Crystals of space group Fddd: minimum direct gap, formation energy and effective hole mass

This table gives calculated minimum direct gap, formation energy and effective hole mass for 7 crystals of space group Fddd. The calculations used r2SCAN and were run in GPAW. The mean atomic mass is not a calculated result. It follows from the formula. Keep in mind that some of these crystals have only been described on paper. The calculations do not tell us whether all of them can be made.

| crystal | mean atomic mass (u) | minimum direct gap (eV) | formation energy (eV/atom) | hole mass (mₑ) |
|---|---|---|---|---|
| K2TaAgS4 | 62 | 2.76 | −1.229 | 1.399 |
| Rb2TaAgS4 | 73 | 2.83 | −1.255 | 1.542 |
| K2AgSbS4 | 55 | 2.17 | −0.761 | 1.577 |
| Cs2TaAgS4 | 85 | 2.94 | −1.295 | 1.719 |
| K2LiVS4 | 33 | 1.82 | −1.390 | 1.996 |
| Rb2LiVS4 | 45 | 1.84 | −1.411 | 2.007 |
| Cs2LiVS4 | 56 | 1.87 | −1.446 | 2.278 |

By minimum direct gap, Cs2TaAgS4 comes out on top with 2.94 eV and K2LiVS4 at the bottom with 1.82 eV. There is a clear tendency here. Where the mean atomic mass is higher, the minimum direct gap is usually larger too. Compare Cs2LiVS4 and K2AgSbS4. The mean atomic mass is 56 u for Cs2LiVS4 and 55 u for K2AgSbS4, so Cs2LiVS4 has the higher mean atomic mass. Still, its minimum direct gap of 1.87 eV is smaller than the 2.17 eV of K2AgSbS4. Going down the group, the minimum direct gap rises at each step: K2LiVS4 1.82 eV, Rb2LiVS4 1.84 eV, Cs2LiVS4 1.87 eV. Averaged over the 3 crystals that contain tantalum, the minimum direct gap is 2.84 eV. For the others it is 1.93 eV.